Computed ionisation energy, electron affinity and band gap across films that contain scandium

Table of ionisation energy, electron affinity and band gap, calculated with HSE03 in VASP 6.6.1, covering 8 films that contain scandium. All crystal structures had first been relaxed with r2SCAN.

```
crystal         crystal structure    film  ionisation energy (eV)  electron affinity (eV)  band gap (eV)
YScN2(010)                   C2/m   5.0 Å                    2.98                    2.57            0.4
Sc5InN6(100)                 C2/m  14.3 Å                    3.77                    2.78            1.0
Sc3AlN4(010)                 C2/m   7.7 Å                    3.84                    2.39            1.5
Sc4AlN5(010)                 Immm   8.9 Å                    4.08                    2.84            1.2
Sc3InN4(100)               I4/mmm   6.8 Å                    4.37                    2.30            2.1
ScOF(010)                  P2_1/c   5.1 Å                    4.55                    1.25            3.3
ScGaN2(11-20)                P3m1   8.4 Å                    4.80                    2.21            2.6
ScCuTe2(11-20)               P3m1   8.5 Å                    5.30                    3.70            1.6
```

On the whole, crystals with a larger band gap also have a higher ionisation energy, though not without exception. Compare ScOF(010) with ScCuTe2(11-20): ScOF(010) has the larger band gap (3.3 eV against 1.6 eV) but the lower ionisation energy (4.55 eV against 5.30 eV).